**Bulk modulus, density and Young's modulus for a set of crystals of space group P4/mmm**

Here we compare 8 crystals of space group P4/mmm. For each one the table gives the bulk modulus, density and Young's modulus. The values come from MACE-MPA-0 calculations in MACE.

| crystal | bulk modulus (GPa) | density (g/cm³) | Young's modulus (GPa) |
|---|---|---|---|
| ZrTaC2 | 328.58 | 10.20 | 537 |
| Fe3Co2Pt | 192.14 | 10.60 | 166 |
| SrAsNO2 | 141.16 | 5.82 | 250 |
| InNi2Ag | 119.95 | 9.55 | 114 |
| PrMn2Ge2C | 119.10 | 7.53 | 166 |
| MgZnSn2O4 | 100.66 | 5.80 | 42 |
| Sc2BiBrO4 | 82.93 | 4.94 | 71 |
| Li2BiSbS4 | 61.11 | 4.67 | 84 |

ZrTaC2 has the highest Young's modulus in the table, at 537 GPa. MgZnSn2O4 has the lowest, at 42 GPa. As a rule, a higher Young's modulus comes with a higher bulk modulus. The rule is a tendency, not a law. An exception is Li2BiSbS4 against MgZnSn2O4. Its Young's modulus is higher (84 GPa against 42 GPa), yet its bulk modulus is lower (61.11 GPa against 100.66 GPa).